# Computed Poisson's ratio, volume per atom, transverse speed of sound and Young's modulus for a set of crystals of two elements

Listed below are 17 crystals of two elements with their Poisson's ratio, volume per atom, transverse speed of sound and Young's modulus, calculated in UPET at the PET-MAD-S 1.6 level.

\begin{tabular}{lrrrrr}
\hline
crystal & structure & Poisson's ratio & volume per atom (Å³) & transverse speed of sound (km/s) & Young's modulus (GPa) \\
\hline
Si5C7 & P1 & 0.203 & 9.30 & 6.657 & 356 \\
OsS2 & Pa-3 & 0.195 & 14.96 & 3.793 & 324 \\
CuIr3 & Cu3Au type & 0.319 & 13.80 & 2.383 & 289 \\
TaSi & Cmmm & 0.276 & 15.72 & 2.834 & 226 \\
NiP2 & Pa-3 & 0.264 & 13.48 & 4.157 & 216 \\
ZnO & rock salt & 0.314 & 9.69 & 3.291 & 199 \\
Ta2I & C2/m & 0.280 & 21.43 & 2.142 & 148 \\
CuAg3 & Cu3Au type & 0.297 & 15.97 & 2.123 & 118 \\
InF3 & ReO3 type & 0.335 & 17.64 & 3.021 & 99 \\
Al2Pt & antifluorite & 0.379 & 17.24 & 2.039 & 92 \\
GeTe & rock salt & 0.199 & 26.64 & 2.440 & 90 \\
BeTe & wurtzite & 0.226 & 22.74 & 2.702 & 89 \\
MgTe & rock salt & 0.216 & 26.37 & 2.573 & 77 \\
ZnSe & zinc blende & 0.286 & 22.73 & 2.393 & 77 \\
ThSn3 & Cu3Au type & 0.376 & 26.10 & 1.499 & 58 \\
In4Cu & Ccce & 0.344 & 23.19 & 1.358 & 37 \\
HgS & zinc blende & 0.399 & 26.15 & 1.255 & 33 \\
\hline
\end{tabular}

In the table, the volume per atom of GeTe (26.64 Å³) is the largest, and that of Si5C7 (9.30 Å³) the smallest. As a tendency, the crystals with the larger volumes per atom have the lower Young's moduli. GeTe and In4Cu depart from this tendency. The volume per atom of GeTe is larger (26.64 Å³ against 23.19 Å³), but its Young's modulus is higher (90 GPa against 37 GPa). For the 3 crystals that contain tellurium, the mean volume per atom is 25.25 Å³. The remaining entries average 17.67 Å³.